## Sheets that contain zirconium compared by mean nearest-neighbour distance, work function and in-plane Young's modulus

For 9 sheets that contain zirconium, we calculated mean nearest-neighbour distance, work function and in-plane Young's modulus with PBEsol, using the unnamed plane-wave code. The results are given in the following table.

```
crystal	mean nearest-neighbour distance (Å)	work function (eV)	in-plane Young's modulus (N/m)
Zr2VWS8	2.421	5.53	76
ZrHfTe2SeS	2.672	5.03	54
ZrNbSnSe6	2.620	5.47	49
ZrWS4	2.444	5.37	86
ZrTiSnSe6	2.590	5.57	46
ZrW2MoSe8	2.539	5.43	86
ZrVS4	2.403	5.77	67
ZrTeSe	2.737	4.95	46
ZrWSe4	2.566	5.55	76
```

The in-plane Young's modulus and the mean nearest-neighbour distance tend to move in opposite directions: a higher in-plane Young's modulus usually comes with a smaller mean nearest-neighbour distance. Not every pair follows the rule. For ZrW2MoSe8 the in-plane Young's modulus is 86 N/m and for ZrVS4 it is 67 N/m, yet the mean nearest-neighbour distance of ZrW2MoSe8 (2.539 Å) is larger than that of ZrVS4 (2.403 Å). Crystals that contain tungsten, of which there are 4, show a mean in-plane Young's modulus of 81 N/m, while the other crystals average 52 N/m.